## Table of minimum optical phonon frequency and formation energy for crystals of space group P4/mmm that contain silver

I calculated the minimum optical phonon frequency and formation energy of 7 crystals of space group P4/mmm that contain silver with PBE in CP2K, and the table below lists the results.

<table>
<tr><th>crystal</th><th>min. optical phonon at Γ (cm⁻¹)</th><th>formation energy (eV/atom)</th></tr>
<tr><td>LiAgSe</td><td>−61.3</td><td>−0.45</td></tr>
<tr><td>Ga2Ag</td><td>44.7</td><td>−0.01</td></tr>
<tr><td>CaAg2IN</td><td>52.5</td><td>−0.22</td></tr>
<tr><td>AgMo3</td><td>59.4</td><td>0.42</td></tr>
<tr><td>Al3Ag</td><td>65.5</td><td>−0.01</td></tr>
<tr><td>AgRu3</td><td>101.1</td><td>0.36</td></tr>
<tr><td>AgRu</td><td>118.2</td><td>0.66</td></tr>
</table>

As a rule, a higher minimum optical phonon frequency goes with a higher formation energy in this table. Compare CaAg2IN with Ga2Ag: the first has the higher minimum optical phonon frequency (52.5 cm⁻¹ against 44.7 cm⁻¹) and still the lower formation energy (−0.22 eV/atom against −0.01 eV/atom). The formation energy ranges from −0.45 eV/atom for LiAgSe to 0.66 eV/atom for AgRu. I list imaginary phonon frequencies as negative numbers in the table. Where one appears, the structure is not stable in the form given here.